10 point defects in crystals that contain boron with their maximum gap near the Fermi level, distance to the site's neighbours, substitution energy and change in volume per atom, calculated with r2SCAN in the unnamed plane-wave code.

```
crystal	crystal structure	defect	max. gap near the Fermi level (eV)	mean distance to neighbours (Å)	substitution energy (eV)	change in volume (%)
BN	wurtzite	Ga-doped, cell of 72 atoms	5.711	1.792	4.6	2.31
Mg3BN3	P6_3/mmc	As-doped, cell of 56 atoms	0.661	2.374	3.1	3.99
LiGeBO4	I-4	Mg-doped, −1.2% biaxial strain in the (001) plane, cell of 56 atoms	5.220	1.976	2.1	0.93
AlInB2P4	Amm2	Si-doped, cell of 32 atoms	0.428	2.276	1.6	-0.79
AlBN2	Pmc2_1	Si-doped, cell of 64 atoms	2.508	1.798	1.6	1.36
AlGaBAs3	P3m1	Si-doped, cell of 54 atoms	0.638	2.354	1.3	-0.22
KZn2BBr2O3	R32	Cd-doped, cell of 63 atoms	4.140	2.167	0.8	1.07
CuBC4N4	P-43m	Co-doped, cell of 40 atoms	1.787	1.905	0.7	-0.29
NaMgBO3	C2/c	Li-doped, cell of 36 atoms	4.657	2.403	0.1	-0.87
CuBS2	I-42d	O-doped, cell of 32 atoms	1.967	1.423	-1.6	-1.10
```

Crystals with a larger change in volume per atom mostly have a higher substitution energy. Against the trend, Cd-doped KZn2BBr2O3 has a larger change in volume per atom than Si-doped AlInB2P4, 1.07 % against -0.79 %, while its substitution energy of 0.8 eV is lower than the 1.6 eV of Si-doped AlInB2P4.

Substitution energy ranges from -1.6 eV for O-doped CuBS2 to 4.6 eV for Ga-doped BN. Mean substitution energy: 2.5 eV for the 4 crystals that contain nitrogen, 0.7 eV for the rest.

The defects are neutral, and their energies refer to atoms exchanged with the pure elements.